Calculations with MACE-MPA-0 in MACE provide the lattice parameter a and formation energy of 11 crystals of space group Pm-3, which are given in the table below.

| crystal | a (Å) | formation energy (eV/atom) |
|---|---|---|
| Nb6GaPb | 5.284 | -0.051 |
| PtIrMo6 | 4.986 | -0.119 |
| V6CoNi | 4.640 | -0.159 |
| Nb6GaSn | 5.268 | -0.186 |
| V6FeGe | 4.669 | -0.235 |
| Nb6GaGe | 5.163 | -0.259 |
| V6PdSi | 4.727 | -0.302 |
| V6RuGe | 4.730 | -0.312 |
| Ta6RhIr | 5.139 | -0.384 |
| V6SiAs | 4.686 | -0.428 |
| CaMgPt6O8 | 5.811 | -1.078 |

No clear connection between the formation energy and the lattice parameter a can be seen among these crystals. The formation energy ranges from -1.078 eV/atom for CaMgPt6O8 to -0.051 eV/atom for Nb6GaPb.